Calculated distance to the site's neighbours, gap between filled and empty levels and change in volume per atom of point defects in crystals that contain caesium

For a first look at point defects in crystals that contain caesium, the table shows the distance to the site's neighbours, gap between filled and empty levels and change in volume per atom of 18 of them, as calculated with PBE in the unnamed code.

\begin{tabular}{lrrrrr}
\hline
crystal & crystal structure & defect & mean distance to neighbours (Å) & gap between filled and empty levels (eV) & change in volume (\%) \\
\hline
Cs3AlF6 & Fm-3m & H-doped, cell of 40 atoms & 1.740 & 4.55 & -0.1 \\
CsFeS2 & Immm & P-doped, cell of 32 atoms & 2.135 & 0.00 & -0.3 \\
Cs2Tl2Cl3F3 & R3m & Si-doped, cell of 30 atoms & 2.142 & 0.33 & 3.5 \\
CsCu2I3 & Cmcm & Se-doped, cell of 24 atoms & 2.286 & 0.13 & -1.2 \\
Cs2SnCl6 & Fm-3m & Al-doped, cell of 36 atoms & 2.335 & 0.00 & -1.2 \\
Cs2SnI6 & Fm-3m & S-doped, cell of 36 atoms & 2.430 & 0.00 & -1.2 \\
Cs2SnI3Br3 & Fmm2 & S-doped, cell of 36 atoms & 2.477 & 0.00 & 1.5 \\
Cs2YAgF6 & Fm-3m & Au-doped, cell of 40 atoms & 2.529 & 1.95 & 0.6 \\
Cs3La3Si2I4 & Cc & Hf-doped, cell of 24 atoms & 2.599 & 0.24 & -3.5 \\
Cs2PtCl6 & Fm-3m & Te-doped, cell of 36 atoms & 2.635 & 0.00 & 0.8 \\
Cs6InAs3 & P2\_1/m & Cd-doped, cell of 40 atoms & 2.700 & 0.06 & -0.1 \\
CsCaCl3 & Cmmm & 25\% Y, −1.5\% biaxial strain in the (110) plane & 2.708 & 0.00 & 0.2 \\
Cs2RbF3 & Fmmm & Se-doped, −1.2\% biaxial strain in the (110) plane, cell of 30 atoms & 3.310 & 0.45 & 3.4 \\
Cs2BrCl & R-3m & S-doped, cell of 28 atoms & 3.633 & 0.00 & -0.4 \\
CsKPtBr3Cl3 & R3m & Na-doped, cell of 36 atoms & 3.820 & 1.58 & 0.2 \\
Cs2Rb2BrCl3 & Pmm2 & 8.33\% Te, +0.8\% biaxial strain in the (100) plane & 3.976 & 0.14 & 1.4 \\
Cs2MnTe2 & C2/c & Rb-doped, cell of 30 atoms & 4.006 & 1.84 & -0.8 \\
Cs3TeF & Pm-3m & As-doped, cell of 35 atoms & 4.164 & 0.18 & -0.3 \\
\hline
\end{tabular}

The crystals that contain fluorine, 5 in all, have a mean gap between filled and empty levels of 1.49 eV, while the other crystals have a mean of 0.31 eV. If you compare the change in volume per atom with the gap between filled and empty levels, no clear pattern shows up in this table.